### The mean nearest-neighbour distance, maximum atomic spin moment and lattice parameter b of crystals of space group P2/m

Here we compare 11 crystals of space group P2/m. For each, the table gives the mean nearest-neighbour distance, maximum atomic spin moment and lattice parameter b. These were calculated with PBE+D3(BJ), using GPAW.

```json
[
  {"crystal": "VAlTe4", "mean nearest-neighbour distance (Å)": 2.694, "max. spin moment of an atom (μB)": 1.07, "b (Å)": 3.65},
  {"crystal": "VPt3Se8", "mean nearest-neighbour distance (Å)": 2.518, "max. spin moment of an atom (μB)": 1.45, "b (Å)": 3.68},
  {"crystal": "VBiTe4", "mean nearest-neighbour distance (Å)": 2.754, "max. spin moment of an atom (μB)": 1.14, "b (Å)": 3.79},
  {"crystal": "VPtTe4", "mean nearest-neighbour distance (Å)": 2.690, "max. spin moment of an atom (μB)": 1.54, "b (Å)": 3.83},
  {"crystal": "NbVSe4", "mean nearest-neighbour distance (Å)": 2.516, "max. spin moment of an atom (μB)": 0.91, "b (Å)": 3.39},
  {"crystal": "VPtSe4", "mean nearest-neighbour distance (Å)": 2.507, "max. spin moment of an atom (μB)": 1.29, "b (Å)": 3.57},
  {"crystal": "Hf3VS8", "mean nearest-neighbour distance (Å)": 2.481, "max. spin moment of an atom (μB)": 1.06, "b (Å)": 3.52},
  {"crystal": "Ti3VS8", "mean nearest-neighbour distance (Å)": 2.389, "max. spin moment of an atom (μB)": 0.81, "b (Å)": 3.31},
  {"crystal": "TaVTe4", "mean nearest-neighbour distance (Å)": 2.718, "max. spin moment of an atom (μB)": 1.26, "b (Å)": 3.62},
  {"crystal": "VAlSe4", "mean nearest-neighbour distance (Å)": 2.485, "max. spin moment of an atom (μB)": 0.54, "b (Å)": 3.40},
  {"crystal": "VPtS4", "mean nearest-neighbour distance (Å)": 2.377, "max. spin moment of an atom (μB)": 1.11, "b (Å)": 3.41}
]
```

The range of the maximum atomic spin moment runs from 0.54 μB for VAlSe4 to 1.54 μB for VPtTe4. Crystals with a larger lattice parameter b mostly have a larger maximum atomic spin moment as well. This is a tendency, not a strict rule. An exception appears with VAlTe4 and VPtSe4. Of the two, VAlTe4 has the larger lattice parameter b: 3.65 Å versus 3.57 Å. Its maximum atomic spin moment, however, is smaller: 1.07 μB versus 1.29 μB. The series VPtS4 1.11 μB, VPtSe4 1.29 μB, VPtTe4 1.54 μB replaces one element by the next one down its group. The maximum atomic spin moment goes up every time. The 4 crystals that contain platinum have a mean maximum atomic spin moment of 1.35 μB. The others have a mean of 0.97 μB.